We begin with a table of 8 crystals of space group Cmmm, giving the volume per atom and formation energy of each as calculated with PBEsol in the program GPAW.

```
crystal	volume per atom (Å³)	formation energy (eV/atom)
MgPt3O6	11.105	-1.05
BaPt3O6	12.874	-0.96
TiAuPd	15.744	-0.60
Al6Cu2Ru	16.152	-0.21
AgAu2	17.512	0.02
TaHg2	19.372	0.24
LiY2MgNi	22.534	-0.18
Ge3PbSe8	24.865	0.07
```

The formation energy and the volume per atom broadly rise together: the crystals with a higher formation energy are, for the most part, those with a larger volume per atom. This does not hold for every pair. Although the formation energy of AgAu2 (0.02 eV/atom) is higher than that of LiY2MgNi (-0.18 eV/atom), the volume per atom of AgAu2 is smaller: 17.512 Å³ against 22.534 Å³.